Computed formation energy and volume per atom for a set of crystals of space group P3m1

Calculated values of formation energy and volume per atom are given for 14 crystals of space group P3m1. All calculations were carried out in Quantum ESPRESSO at the PBE level.

| crystal | formation energy (eV/atom) | volume per atom (Å³) |
|---|---|---|
| Cs3SbAsBr9 | −1.254 | 39.1 |
| ZnHgPbTe3 | −0.240 | 37.6 |
| AuSbSe2 | 0.023 | 30.4 |
| Mg6TeSe4S | −1.203 | 27.4 |
| Ge3Sn | 0.064 | 27.0 |
| NaLiSe2 | −0.834 | 22.9 |
| Zn3CdS4 | −0.765 | 21.6 |
| CsRbHfF6 | −3.468 | 19.9 |
| ScGa2B3P6 | −0.201 | 16.5 |
| YScIn2N4 | −0.756 | 16.1 |
| LaLuY2O6 | −3.461 | 14.1 |
| AlCuIr2 | −0.133 | 13.9 |
| TaNbN2 | −0.783 | 13.2 |
| Ti8VAlC3N3 | −1.067 | 11.6 |

In this table, the formation energy does not follow the volume per atom in any clear way. Averaged over the 3 crystals that contain nitrogen, the volume per atom is 13.6 Å³. For the other crystals the average is 24.6 Å³. A similar volume per atom does not imply a similar formation energy, as seen for LaLuY2O6 (14.1 Å³, −3.461 eV/atom) and AlCuIr2 (13.9 Å³, −0.133 eV/atom). The largest volume per atom in the table is found for Cs3SbAsBr9 (39.1 Å³), the smallest for Ti8VAlC3N3 (11.6 Å³).

With PBE, volumes usually come out slightly too large, so the densities are slightly too low.